All maximum gap near the Fermi level, maximum atomic spin moment and outward shift of the neighbours values in the following table come from PBE calculations in GPAW. The table covers 7 point defects in crystals that contain sodium.

| crystal | crystal structure | defect | max. gap near the Fermi level (eV) | max. spin moment of an atom (μB) | mean outward shift of neighbours (Å) |
|---|---|---|---|---|---|
| NaAlO2 | R-3m | Na-on-Al antisite, +1.2% biaxial strain in the (0001) plane, cell of 28 atoms | 4.61 | 0.14 | 0.22 |
| Cs2Na2TeS | P4mm | Cs vacancy (14-fold site), cell of 23 atoms | 2.12 | 0.08 | -0.05 |
| NaScO2 | R-3m | Sc vacancy, cell of 27 atoms | 4.21 | 0.22 | 0.22 |
| KNaCl2 | R-3m | K vacancy, cell of 27 atoms | 5.01 | 0.06 | 0.12 |
| NaAuF4 | I4/mcm | F vacancy, cell of 23 atoms | 1.75 | 0.52 | 0.07 |
| NaAgCl2 | P2/m | Na vacancy (site 2 of 2), cell of 23 atoms | 2.12 | 0.11 | 0.06 |
| Na2SeO4 | Fddd | Na vacancy, cell of 27 atoms | 3.46 | 0.06 | 0.13 |

A larger maximum gap near the Fermi level tends to come with a larger outward shift of the neighbours here, although the pattern is not strict. Among the exceptions I count the K vacancy in KNaCl2 and the Sc vacancy in NaScO2. Here the crystal with the larger maximum gap near the Fermi level, the K vacancy in KNaCl2 (5.01 eV against 4.21 eV), has the smaller outward shift of the neighbours (0.12 Å against 0.22 Å). I split the table into the 3 crystals that contain oxygen and the remaining ones. Their mean outward shifts of the neighbours are 0.19 Å and 0.05 Å.